Films with (110) faces: band gap and electron affinity

The following table gives calculated values of band gap and electron affinity for 10 films with (110) faces. All calculations used PBEsol and were run in CP2K. The geometries used here come from an earlier relaxation with PBE.

| crystal | crystal structure | film | band gap (eV) | electron affinity (eV) |
|---|---|---|---|---|
| InP(110) | zinc blende | 6.3 Å | 0.661 | 4.715 |
| AgBiO2(110) | Pmc2_1 | 10.6 Å | 1.472 | 2.867 |
| InAlN2(110) | I-42d | 6.7 Å | 0.885 | 4.418 |
| LiInTe2(110) | I-42d | 6.9 Å | 1.603 | 3.831 |
| MgZnCd2S2O2(110) | Amm2 | 8.7 Å | 1.169 | 4.427 |
| BN(110) | zinc blende | 12.8 Å | 2.402 | 4.277 |
| In2AsP(110) | I-42d | 4.3 Å | 1.683 | 3.562 |
| SiO2(110) | C222_1 | 13.1 Å | 1.488 | 5.040 |
| CsH(110) | CsCl type | 10.9 Å | 2.261 | 0.534 |
| AgIO4(110) | I-42m | 14.7 Å | 0.352 | 6.413 |

Reading down the electron affinity column, the largest value is that of AgIO4(110), 6.413 eV, and the smallest value is that of CsH(110), 0.534 eV. As a rule, though not without exception, a crystal with a larger electron affinity has a smaller band gap. An exception: BN(110) has a larger electron affinity than AgBiO2(110) (4.277 eV and 2.867 eV), but the band gap of BN(110), 2.402 eV, is larger than that of AgBiO2(110), 1.472 eV.